Calculated with LDA in Quantum ESPRESSO, the shear modulus and elastic constant C13 of 10 crystals that contain selenium are summarized in the following table.

| crystal | structure | shear modulus (GPa) | C13 (GPa) |
|---|---|---|---|
| Zn2TeSe | P3m1 | 27.10 | 36.5 |
| MoTeSe | P-6m2 | 39.02 | 14.9 |
| Be3CdSe3S | R3m | 38.11 | 48.4 |
| BeCd2Te2Se | P3m1 | 13.85 | 38.2 |
| Cd2TeSe | P3m1 | 14.31 | 36.6 |
| Sn3TeSe2 | P-3m1 | 31.36 | 45.0 |
| ZrHfSe4 | P-3m1 | 27.07 | 10.2 |
| ZnAlGaSe4 | I-4 | 28.03 | 37.5 |
| ZrSeS | P3m1 | 27.73 | 9.2 |
| ZrSe2 | CdI2 type | 27.11 | 10.6 |

Of all entries, MoTeSe has the highest shear modulus (39.02 GPa) and BeCd2Te2Se the lowest (13.85 GPa). For these crystals, knowing the shear modulus gives little indication of the elastic constant C13. The shear modulus hardly distinguishes Zn2TeSe (27.10 GPa) from ZrSe2 (27.11 GPa), but the elastic constant C13 does, at 36.5 GPa and 10.6 GPa.